### Crystals of space group Pmm2: formation energies

We ran PBEsol calculations in VASP for 9 crystals of space group Pmm2. The table shows the resulting formation energies. Note on the mass column: these values come from the formulas, not from the calculations.

| crystal | mean atomic mass (u) | formation energy (eV/atom) |
|---|---|---|
| Zn3Pt3Sn2 | 127.3 | -0.30 |
| Zn3In2Pt3 | 126.4 | -0.33 |
| Rb2Ag8Te3Se3 | 103.4 | -0.28 |
| La2Al3Pb | 94.3 | -0.45 |
| ZrHf2SiO8 | 50.4 | -3.12 |
| Ni6Si5Ge | 47.1 | -0.49 |
| Ti2Al3Ni | 39.2 | -0.43 |
| Mg2ZnCdO4 | 36.3 | -1.96 |
| ZrNb2SiO8 | 36.1 | -2.58 |

A higher formation energy mostly goes with a higher mean atomic mass here. Ti2Al3Ni breaks the pattern when set beside ZrHf2SiO8. Its formation energy is higher (-0.43 eV/atom against -3.12 eV/atom). Its mean atomic mass, however, is lower (39.2 u against 50.4 u). The mean formation energy is -2.55 eV/atom for the 3 crystals that contain oxygen. It is -0.38 eV/atom for all other entries. Rb2Ag8Te3Se3 has the highest formation energy here (-0.28 eV/atom). ZrHf2SiO8 has the lowest (-3.12 eV/atom). Not every crystal here is known to be makeable. Calculations like these cannot settle that. Some exist only on paper.